The transverse speed of sound and density of crystals of space group Cm

Below are calculated values of the transverse speed of sound and density for 7 crystals of space group Cm. The method is PET-MAD-S 1.6, and the program is UPET. The column with the mean atomic mass is not a computed result. It is derived from the formula.

```
crystal      transverse speed of sound (km/s)  density (g/cm³)  mean atomic mass (u)
Tl3AsSeS2                                1.00             6.88                   119
Zn4TeSe3                                 2.25             5.37                    78
AlInP2                                   3.20             3.68                    51
Al6Sb5As                                 2.65             4.13                    70
In6Sb5As                                 1.94             5.62                   114
Ga6Sb5As                                 2.39             5.48                    92
AlGa2Au3Te6                              1.46             6.85                   127
```

The transverse speed of sound ranges from 1.00 km/s for Tl3AsSeS2 to 3.20 km/s for AlInP2. In most cases, a higher transverse speed of sound goes with a lower density. Ga6Sb5As does not fit the pattern when set beside Zn4TeSe3. Its transverse speed of sound is higher (2.39 km/s against 2.25 km/s). Its density is higher (5.48 g/cm³ against 5.37 g/cm³).